The following table covers 8 films that contain caesium. The density of states near the Fermi level and work function given there were calculated in VASP 6.6.1 with r2SCAN. Before these calculations, the structures were relaxed with PBEsol.

| crystal | crystal structure | film | DOS within 0.2 eV of the Fermi level (states/eV per atom) | work function (eV) |
|---|---|---|---|---|
| CsRb3(110) | Fm-3m | 16.0 Å | 0.90 | 2.2 |
| CsY(10-10) | – | 8 Å, Cs at the surface | 1.62 | 2.3 |
| Cs5Rb2Y7(10-10) | – | 8 Å, Rb at the surface | 1.55 | 2.3 |
| Cs2Rb3O10(100) | – | 10 Å, Cs at the surface | 1.95 | 3.7 |
| CsCoCuS2(100) | I-4m2 | 7.7 Å | 0.30 | 3.7 |
| CsTaTe3(10-10) | P6_3/mmc | 6.9 Å | 0.32 | 3.8 |
| Cs2WCl6(110) | – | 7 Å, Cl at the surface | 1.53 | 4.2 |
| CsO2(001) | I4/mmm | 14.3 Å | 2.21 | 4.3 |

At 2.21 states/eV per atom, the density of states near the Fermi level of CsO2(001) is the highest in the table. That of CsCoCuS2(100), at 0.30 states/eV per atom, is the lowest. Across these crystals, the work function and the density of states near the Fermi level vary without any clear relation to each other.